The following table collects the calculated effective hole mass and minimum direct gap of 7 crystals that contain gallium. The calculations were carried out in Quantum ESPRESSO 7.5 at the PBE+D2 level. Structural relaxation preceded the calculations and was carried out with PBEsol.

```
crystal    structure  hole mass (mₑ)  minimum direct gap (eV)
Al3GaO6           R3           1.797                      5.0
Al2GaInO6      P-3m1           1.488                      2.9
Al4GaP5         Imm2           0.322                      1.6
AlGa2As2P      I-4m2           0.177                      1.3
Al2GaInS6      P-3m1           0.329                      1.1
AlGa2Sb2P      I-4m2           0.116                      0.6
AlGaSbP          R3m           0.151                      0.4
```

The minimum direct gap ranges from 0.4 eV for AlGaSbP to 5.0 eV for Al3GaO6. The minimum direct gap and the effective hole mass tend to rise together across the table. An exception is Al4GaP5 compared with Al2GaInS6. Although Al4GaP5 has the larger minimum direct gap, 1.6 eV against 1.1 eV, its effective hole mass of 0.322 mₑ is smaller than the 0.329 mₑ of Al2GaInS6. The mean minimum direct gap is 1.0 eV over the 4 crystals that contain phosphorus and 3.0 eV over the remaining ones.